Crystals with the rock-salt structure: lattice parameter a, transverse speed of sound and density

All values in the table were calculated with PET-OMAD-S using UPET 0.3.1. They cover the lattice parameter a, transverse speed of sound and density of 11 crystals with the rock-salt structure.

| crystal | a (Å) | transverse speed of sound (km/s) | density (g/cm³) |
|---|---|---|---|
| CaS | 5.633 | 3.87 | 2.7 |
| MgS | 5.178 | 4.48 | 2.7 |
| NaBr | 5.934 | 1.94 | 3.3 |
| SrS | 5.970 | 2.93 | 3.7 |
| BaS | 6.345 | 2.33 | 4.4 |
| SrSe | 6.197 | 2.40 | 4.6 |
| ZnS | 5.018 | 3.09 | 5.1 |
| ZrP | 5.233 | 3.23 | 5.7 |
| GaN | 4.222 | 4.57 | 7.4 |
| NiH | 3.670 | 3.62 | 8.0 |
| PbSe | 6.104 | 1.61 | 8.4 |

In the table, PbSe has the lowest transverse speed of sound, 1.61 km/s, and GaN the highest, 4.57 km/s. Transverse speed of sound and lattice parameter a mostly move in opposite directions in this set. CaS and ZnS do not follow this: CaS has the higher transverse speed of sound (3.87 km/s against 3.09 km/s), but its lattice parameter a is larger (5.633 Å against 5.018 Å). In the series MgS 4.48 km/s, CaS 3.87 km/s, SrS 2.93 km/s, BaS 2.33 km/s, one element moves down its group, and the transverse speed of sound falls at each step.